**Calculated surface energy and mean nearest-neighbour distance for films with (001) faces that contain niobium**

The following table covers 15 films with (001) faces that contain niobium and gives their surface energy and mean nearest-neighbour distance as calculated with PBEsol in the unnamed plane-wave code.

| crystal | crystal structure | film | surface energy (J/m²) | mean nearest-neighbour distance (Å) |
|---|---|---|---|---|
| Ta2NbC3(001) | Immm | 14.1 Å | 3.712 | 2.175 |
| Nb2Mo3(001) | C2/m | 13.7 Å | 3.166 | 2.649 |
| Nb(001) | bcc | 14.7 Å | 2.635 | 2.779 |
| NbPt8(001) | I4/mmm | 7.8 Å | 2.508 | 2.685 |
| Nb2VSi6(001) | C222 | 13.0 Å | 2.421 | 2.519 |
| NbMnSi2(001) | P2_1 | 9.5 Å | 2.285 | 2.375 |
| Ta4NbC4(001) | I4/m | 4.4 Å | 2.279 | 2.141 |
| LiNbO3(001) | C2/c | 19.6 Å | 2.273 | 1.900 |
| Nb4O5(001) | P4_2/nmc | 9.6 Å | 2.145 | 2.046 |
| Ta2NbSi2Ge4(001) | C222 | 6.7 Å | 2.080 | 2.630 |
| MgTaNbO6(001) | P-42_1m | 9.2 Å | 2.036 | 1.877 |
| MgNb2S4(001) | Pnnm | 5.0 Å | 1.556 | 2.403 |
| NbGaO4(001) | P2/c | 12.4 Å | 1.336 | 1.896 |
| NbNiO4(001) | P2/c | 5.0 Å | 1.028 | 1.845 |
| Nb2Cu3O8(001) | P-1 | 11.5 Å | 0.919 | 1.878 |

Ta2NbC3(001) has the highest surface energy in the table, at 3.712 J/m², and Nb2Cu3O8(001) the lowest, at 0.919 J/m². The mean nearest-neighbour distance and the surface energy mostly increase together across the table. Compare Ta2NbSi2Ge4(001) and Ta2NbC3(001). The mean nearest-neighbour distance of Ta2NbSi2Ge4(001) is larger, 2.630 Å against 2.175 Å, yet its surface energy of 2.080 J/m² is lower than the 3.712 J/m² of Ta2NbC3(001). MgNb2S4(001) also breaks the pattern. It has the larger mean nearest-neighbour distance (2.403 Å against 1.900 Å for LiNbO3(001)), yet its surface energy is lower (1.556 J/m² against 2.273 J/m²). With a mean nearest-neighbour distance of 2.175 Å for Ta2NbC3(001) and 2.141 Å for Ta4NbC4(001), the two match closely, yet their surface energies differ clearly: 3.712 J/m² against 2.279 J/m².